The densities of states near the Fermi level given below for 8 crystals with the half-Heusler structure that contain antimony come from calculations with WC in FLEUR. Each structure was first relaxed with PBEsol, and these calculations started from the result. The mean atomic mass listed in the table is taken from the formula rather than from the calculations.

| crystal | DOS within 0.2 eV of the Fermi level (states/eV per atom) | mean atomic mass (u) |
|---|---|---|
| MgCuSb | 0.1 | 70 |
| MnNiSb | 0.2 | 78 |
| MgNiSb | 0.5 | 68 |
| HfCoSb | 1.2 | 120 |
| MgPtSb | 0.4 | 114 |
| MgAgSb | 0.2 | 85 |
| CaAuSb | 0.1 | 120 |
| MgPdSb | 0.4 | 84 |

We see no clear connection between the density of states near the Fermi level and the mean atomic mass among these crystals.